**Volume per atom and density of crystals that contain indium**

This entry collects volume per atom and density of 9 crystals that contain indium. We calculated everything with PBE, using VASP 6.6.1. Mean atomic mass comes straight from the formula, not from the calculations.

```
crystal	mean atomic mass (u)	volume per atom (Å³)	density (g/cm³)
ScInS3 (Immm)	51	35.90	2.368
Ga3InAs4 (Amm2)	78	25.24	5.129
AlIn3As4 (I-42m)	84	27.98	4.979
AlIn3 (I4/mmm)	93	25.01	6.165
AlIn2Sb2As (P4/mmm)	96	30.11	5.286
In2Te2O (P-6m2)	100	39.34	4.228
TiIn4 (Im-3m)	101	27.85	6.048
InAg3 (Cu3Au type)	110	19.10	9.529
InSb3 (Cu3Au type)	120	27.84	7.159
```

The density runs from 2.368 g/cm³ for ScInS3 up to 9.529 g/cm³ for InAg3. On the whole, crystals with a larger volume per atom have a lower density, though not every pair follows this. TiIn4 and Ga3InAs4 don't fit this. The volume per atom of TiIn4 is larger (27.85 Å³ vs. 25.24 Å³), but its density of 6.048 g/cm³ is higher than the 5.129 g/cm³ of Ga3InAs4. The higher density of TiIn4 comes from heavier atoms: 101 u on average for TiIn4, 78 u for Ga3InAs4. That outweighs its larger volume per atom, since density is mean atomic mass over volume per atom.